### Calculated band gaps of crystals that contain yttrium

We calculated the band gaps of 13 crystals that contain yttrium with PBE in CP2K and give the results in the table. All structures used here come from an earlier relaxation with PBEsol. The column for mean atomic mass is taken from the formula alone.

| crystal | structure | mean atomic mass (u) | band gap (eV) |
|---|---|---|---|
| Ca2Y2As2C | P-6m2 | 60 | 0.0 |
| Y6AlGaC2 | P4/mmm | 65 | 0.0 |
| YSc4BN6 | P4mm | 30 | 0.0 |
| YAl2Si2 | P-3m1 | 40 | 0.0 |
| YIn2Cu3O6 | C2/m | 50 | 1.0 |
| NaY3TeSeS3 | P-6 | 66 | 1.4 |
| Y3ScAl4In4N12 | P3m1 | 44 | 1.6 |
| YScAl2O6 | P4/mmm | 28 | 1.8 |
| YAlGaN3 | P2_1 | 38 | 2.4 |
| LaY2NbO7 | Cmcm | 47 | 3.0 |
| YTaO4 | Pmn2_1 | 56 | 4.4 |
| Y2O3 | R-3c | 45 | 4.6 |
| LuYSi2O7 | C2 | 39 | 5.0 |

Taking only the 6 crystals that contain oxygen, the mean band gap comes to 3.3 eV, against 0.8 eV for the remaining ones. Sorted by band gap, the crystals show no clear pattern in their mean atomic masses.